The table gives calculated values of the mean nearest-neighbour distance, density of states near the Fermi level and formation energy for 11 crystals that contain hafnium. The calculations were done in VASP with PBE.

<table>
<tr><th>crystal</th><th>mean nearest-neighbour distance (Å)</th><th>DOS within 0.2 eV of the Fermi level (states/eV per atom)</th><th>formation energy (eV/atom)</th></tr>
<tr><td>YHfFe2Co2 (Imm2)</td><td>2.6017</td><td>0.896</td><td>−0.2124</td></tr>
<tr><td>LaHfFe4Si4 (C2/m)</td><td>2.3916</td><td>0.763</td><td>−0.5781</td></tr>
<tr><td>HfIr3 (Cu3Au type)</td><td>2.8028</td><td>0.711</td><td>−0.8022</td></tr>
<tr><td>Zr2Hf2N3 (R3m)</td><td>2.2613</td><td>0.650</td><td>−1.5087</td></tr>
<tr><td>HfTiNb2Si4 (Pmmm)</td><td>2.6235</td><td>0.538</td><td>−0.3989</td></tr>
<tr><td>Hf2TiSe6 (Immm)</td><td>2.7383</td><td>0.529</td><td>−0.8613</td></tr>
<tr><td>HfTa3C2O2 (P3m1)</td><td>2.2609</td><td>0.389</td><td>−1.0202</td></tr>
<tr><td>HfTi2CN2 (I4/mmm)</td><td>2.1297</td><td>0.384</td><td>−1.4368</td></tr>
<tr><td>ZrHf2CrC4 (C2/m)</td><td>2.2347</td><td>0.344</td><td>−0.5987</td></tr>
<tr><td>ZrHf2Si2N5 (I4/mmm)</td><td>2.0506</td><td>0.344</td><td>−0.8359</td></tr>
<tr><td>HfTi4C2N3 (Imm2)</td><td>2.1437</td><td>0.327</td><td>−1.4296</td></tr>
</table>

There is a general tendency for the mean nearest-neighbour distance and the density of states near the Fermi level to rise together, so a larger mean nearest-neighbour distance usually comes with a higher density of states near the Fermi level. An exception is Hf2TiSe6: its mean nearest-neighbour distance is larger than that of LaHfFe4Si4 (2.7383 Å against 2.3916 Å), yet its density of states near the Fermi level is lower (0.529 states/eV per atom against 0.763 states/eV per atom).